## Volume per atom, formation energy and Young's modulus for a set of crystals that contain selenium

For this exercise we computed the volume per atom, formation energy and Young's modulus of 10 crystals that contain selenium with PET-OMat-S+D3(BJ), using UPET 0.3.1, and collected the results in the following table.

```
crystal              volume per atom (Å³)  formation energy (eV/atom)  Young's modulus (GPa)
ZnCd3Se3S (Amm2)                     26.2                       -0.58                     46
W3MoTe2Se4S2 (Pm)                    20.5                       -0.55                     89
WMoSe3S (Cm)                         19.3                       -0.71                     89
Ga3In3Te2Se4 (Cm)                    28.8                       -0.43                     38
Mo2TeSe3 (P-6m2)                     20.8                       -0.56                     81
ZnHg2SeS2 (P3m1)                     24.8                       -0.34                     49
YAgTeSe (R3m)                        25.5                       -1.02                     54
ZnCd8Hg3Se10S2 (P1)                  27.8                       -0.47                     40
WMo2Te3Se3 (Cm)                      21.8                       -0.40                     88
Al7GaTe4Se4 (R3m)                    27.4                       -0.43                     40
```

A mean Young's modulus of 87 GPa is found for the 4 crystals that contain molybdenum, against 44 GPa for all the others. Crystals with a larger volume per atom tend to have a lower Young's modulus. You can see an exception in YAgTeSe and ZnHg2SeS2: YAgTeSe has the larger volume per atom of the two, 25.5 Å³ compared with 24.8 Å³, and still its Young's modulus (54 GPa) is higher than that of ZnHg2SeS2 (49 GPa). Calculations of this kind do not show whether all of these crystals can actually be made, and some of them exist only on paper.